**Minimum direct gaps of crystals that contain nitrogen**

I run vdW-DF2 calculations in SIESTA for 11 crystals that contain nitrogen, and the table shows the resulting minimum direct gaps. The structures come from an earlier relaxation with r2SCAN, not with the method used here. No calculation goes into the mean atomic mass. The formula fixes it.

```
crystal	mean atomic mass (u)	minimum direct gap (eV)
ScAl3N4 (Cm)	22.74	3.789
ScAlIn2N4 (Cm)	44.70	1.894
InAlN2 (Cm)	42.45	1.482
AlB3P2N2 (Cm)	18.67	1.287
YScIn2N4 (Cm)	52.44	1.211
Al3In5N8 (P1)	47.94	1.129
Sc3Al2InN6 (Pmm2)	32.31	1.062
Sc3Al2GaN6 (Pmm2)	28.55	1.003
YSc3Al2N6 (Pmm2)	30.15	0.604
Sc4GaIn2N7 (I4mm)	41.23	0.426
Sc4AlIn2N7 (I4mm)	38.18	0.353
```

ScAl3N4 has the largest minimum direct gap in the table, 3.789 eV, and Sc4AlIn2N7 the smallest, 0.353 eV. Between the minimum direct gap and the mean atomic mass, this table shows no clear relation.